**Computed minimum direct gaps for crystals that contain nitrogen**

The table lists minimum direct gaps for 15 crystals that contain nitrogen, calculated with HSE06 in VASP 6.6.1. These calculations start from structures relaxed with LDA. The mass column is derived from the formula alone.

```
crystal,minimum direct gap (eV),mean atomic mass (u)
GaN (wurtzite),3.43,41.87
AlGaPN (P3m1),0.27,35.42
YSc6GaN8 (Pm),1.10,33.78
ScInN2 (P4/mmm),2.26,46.95
YGaN2 (P3m1),2.52,46.66
Ge3Sn3N8 (Pm),2.26,49.01
Al2GaN3 (P6_3mc),4.74,27.62
KNO3 (Pnma),4.91,20.22
GeSn5N8 (Pm),1.70,55.59
TaNbN2 (Imm2),1.16,75.47
Al5GaN6 (P31m),5.33,24.06
Si3Ge3N8 (Pm),5.06,29.59
Os2P2NCl (Pc),1.24,81.98
Si5GeN8 (I-4),5.61,23.22
ScAlN2 (R-3m),3.94,24.99
```

Si5GeN8 has the largest minimum direct gap, 5.61 eV. AlGaPN has the smallest, 0.27 eV. Crystals with a larger minimum direct gap mostly have a lower mean atomic mass. Ge3Sn3N8 and YSc6GaN8 go against this tendency. Ge3Sn3N8 has the larger minimum direct gap (2.26 eV against 1.10 eV), yet its mean atomic mass is higher: 49.01 u against 33.78 u. Not all of these crystals are known to be makeable. Some are purely hypothetical, and these calculations cannot tell which can be made.